Calculated volume per atom and density for crystals that contain bromine

Each row is one of 16 crystals that contain bromine, with its calculated volume per atom and density. The method was r2SCAN, and the program was VASP 6.6.1.

```json
[
  {"crystal": "FeBrO (Pmmn)", "volume per atom (Å³)": 16.2, "density (g/cm³)": 5.19},
  {"crystal": "Mo2Br (cubic Laves)", "volume per atom (Å³)": 18.4, "density (g/cm³)": 8.19},
  {"crystal": "PtBr (P4/mmm)", "volume per atom (Å³)": 18.9, "density (g/cm³)": 12.07},
  {"crystal": "ZrBrN (P-3m1)", "volume per atom (Å³)": 24.1, "density (g/cm³)": 4.25},
  {"crystal": "AgBr (rock salt)", "volume per atom (Å³)": 24.2, "density (g/cm³)": 6.45},
  {"crystal": "ZnBr2 (fluorite)", "volume per atom (Å³)": 25.0, "density (g/cm³)": 4.99},
  {"crystal": "NaMgBr3 (cubic perovskite)", "volume per atom (Å³)": 29.3, "density (g/cm³)": 3.26},
  {"crystal": "RbAgBr2 (P4/mmm)", "volume per atom (Å³)": 32.4, "density (g/cm³)": 4.52},
  {"crystal": "NbBr3 (ReO3 type)", "volume per atom (Å³)": 34.5, "density (g/cm³)": 4.00},
  {"crystal": "RbBr (P4/mmm)", "volume per atom (Å³)": 35.5, "density (g/cm³)": 3.87},
  {"crystal": "NbBr3 (P4/mmm)", "volume per atom (Å³)": 35.6, "density (g/cm³)": 3.88},
  {"crystal": "NaCaBr3 (cubic perovskite)", "volume per atom (Å³)": 35.9, "density (g/cm³)": 2.80},
  {"crystal": "RbCaBr3 (cubic perovskite)", "volume per atom (Å³)": 36.7, "density (g/cm³)": 3.31},
  {"crystal": "NaSnBr3 (cubic perovskite)", "volume per atom (Å³)": 39.0, "density (g/cm³)": 3.25},
  {"crystal": "NaSrBr3 (cubic perovskite)", "volume per atom (Å³)": 41.7, "density (g/cm³)": 2.79},
  {"crystal": "CsPbBr3 (cubic perovskite)", "volume per atom (Å³)": 41.9, "density (g/cm³)": 4.60}
]
```

Volume per atom and density run in opposite directions, as a rule. A larger volume per atom mostly comes with a lower density. One exception is CsPbBr3. Its volume per atom is larger than that of NaMgBr3, 41.9 Å³ against 29.3 Å³. Yet its density is higher, 4.60 g/cm³ against 3.26 g/cm³.

Why is CsPbBr3 the denser one? Its atoms are heavier on average, 115.96 u against 57.40 u for NaMgBr3. That outweighs the larger volume per atom of CsPbBr3, since density is mass over volume. The 4 crystals that contain sodium have a mean density of 3.02 g/cm³. The others average 5.44 g/cm³.